Density of states near the Fermi level and surface energy of films that contain silicon

All values in this table were calculated with PW91, using SIESTA 5.4.2. It covers the density of states near the Fermi level and surface energy of 7 films that contain silicon.

```
crystal	crystal structure	film	DOS within 0.2 eV of the Fermi level (states/eV per atom)	surface energy (J/m²)
Ti4PdSi(11-20)	P-6m2	9.0 Å	1.505	2.0
TiPdSi2(010)	Pmn2_1	11.8 Å	0.628	0.8
PtIrSi2(010)	P2_1/m	3.5 Å	0.507	1.5
SiGe2Pb3(11-20)	P3m1	6.8 Å	0.402	0.4
CoAuSi2(010)	Pmn2_1	11.0 Å	0.376	1.2
PtSi(001)	Pnma	12.0 Å	0.315	1.5
HfSi(10-10)	NiAs type	15.9 Å	0.264	1.4
```

Sorting the entries by density of states near the Fermi level did not bring any order into the surface energy. Of all entries, Ti4PdSi(11-20) had the highest surface energy (2.0 J/m²) and SiGe2Pb3(11-20) the lowest (0.4 J/m²).